Electron affinity and band gap of films with (001) faces that contain oxygen

For 6 films with (001) faces that contain oxygen, the electron affinity and band gap were calculated at the optB88-vdW level using SIESTA 5.4.2. The results are collected in the following table. Before the calculations, each structure was relaxed using PBEsol.

```
crystal,crystal structure,film,electron affinity (eV),band gap (eV)
TiMoN2O2(001),C2/m,18.9 Å,5.202,1.289
Hf3TiO8(001),Immm,10.1 Å,5.442,1.520
Ba2PbO4(001),I4/mmm,6.6 Å,1.751,1.641
TiO2(001),Pnma,4.5 Å,4.197,2.178
Y2O3(001),P-42_1c,5.9 Å,1.391,2.748
LaNbO4(001),I4_1/a,11.5 Å,3.043,3.808
```

- A larger band gap mostly goes with a smaller electron affinity in this table.
- The trend does not hold for every pair. Hf3TiO8(001) has the larger band gap (1.520 eV against 1.289 eV), yet its electron affinity is larger than that of TiMoN2O2(001) (5.442 eV against 5.202 eV).
- Of the crystals in the table, 3 contain titanium. Their mean band gap is 1.662 eV, against 2.732 eV for the others.